**Calculated mean nearest-neighbour distance, surface energy and work function of films with (110) faces**

I used VASP with PBEsol to calculate the mean nearest-neighbour distance, surface energy and work function of 14 films with (110) faces. The table collects the results.

```
crystal       crystal structure    film  mean nearest-neighbour distance (Å)  surface energy (J/m²)  work function (eV)
CaB6(110)                 Pm-3m   8.8 Å                                1.843                   3.11                5.13
ZrN(110)              rock salt   8.0 Å                                2.177                   2.95                2.96
NiCu2(110)             fluorite  11.4 Å                                2.327                   1.49                4.88
CoNiPd(110)                I4mm   3.7 Å                                2.351                   2.26                4.99
HfNiSi(110)        half-Heusler  10.1 Å                                2.405                   2.56                4.08
TaP(110)                 I4_1md   3.5 Å                                2.450                   2.50                4.32
W3Mo2(110)                 C2/m   4.2 Å                                2.468                   3.43                4.37
ScS(110)              rock salt  14.6 Å                                2.538                   1.14                3.13
AlRu(110)             CsCl type   6.3 Å                                2.556                   2.53                4.80
ReTe2(110)                 Pa-3   6.9 Å                                2.582                   1.14                4.53
In4Au(110)                 Ccce  11.3 Å                                2.782                   0.62                4.14
ScZrGa2(110)               Pmmm   4.8 Å                                2.855                   1.49                3.93
PbS(110)              rock salt   6.3 Å                                2.870                   0.65                4.31
CsRb3(110)                Fm-3m   4.0 Å                                4.866                   0.09                2.22
```

In most pairs of crystals, the one with the larger mean nearest-neighbour distance has the lower surface energy. I note W3Mo2(110) and NiCu2(110) as one departure from the rule. The mean nearest-neighbour distance of W3Mo2(110) (2.468 Å) is larger than that of NiCu2(110) (2.327 Å), and still its surface energy, 3.43 J/m², is higher than 1.49 J/m². Compared with CoNiPd(110), AlRu(110) is also out of line. Its mean nearest-neighbour distance is larger (2.556 Å against 2.351 Å), whereas its surface energy is higher (2.53 J/m² against 2.26 J/m²). A similar mean nearest-neighbour distance does not mean a similar surface energy here: AlRu(110) (2.556 Å) and ReTe2(110) (2.582 Å) have a surface energy of 2.53 J/m² and 1.14 J/m². The mean nearest-neighbour distance ranges from 1.843 Å for CaB6(110) to 4.866 Å for CsRb3(110).